The calculations cover 19 crystals that contain oxygen. They were run with r2SCAN in GPAW. The table collects the resulting minimum direct gaps. The column for mean atomic mass comes from the chemical formula alone.

```
crystal,structure,minimum direct gap (eV),mean atomic mass (u)
Sr3Nb2O8,R-3m,5.01,44
ZrHfO4,P2_12_12,4.99,56
ScTaO4,P2/c,4.62,48
MgSiP2O8,Amm2,4.58,20
Sr2Cl2O,Cmmm,4.25,52
Hf2TiSiO8,I-4m2,4.22,47
InPO4,Pnma,3.87,35
LaVO4,I4_1/amd,3.44,42
CsCdAs3O6,R3,3.21,51
YAlIn2O6,R3,3.12,44
HfSnO4,I4_1md,3.06,60
Sr3ZrTi2O9,P4/mmm,2.54,40
NaLaSn2O6,Fm-3m,2.52,50
Zr2SiSnO8,Pmmm,2.22,38
Ca2HgB2O6,R-3m,1.81,36
Zr3TiSe2O6,Pm,1.40,48
MgGeO3,Cm,0.93,29
Zn3CdO4,Amm2,0.73,47
CaPbO3,I4/mcm,0.59,59
```

The largest minimum direct gap in the table is that of Sr3Nb2O8. The smallest is that of CaPbO3. For these crystals, the minimum direct gap and the mean atomic mass appear unrelated. The mean minimum direct gap is 4.09 eV for the 3 crystals that contain hafnium. It is 2.80 eV for the others. Compare ScTaO4 with MgSiP2O8. The minimum direct gap is almost equal, 4.62 eV against 4.58 eV. The mean atomic mass, however, is 48 u against 20 u.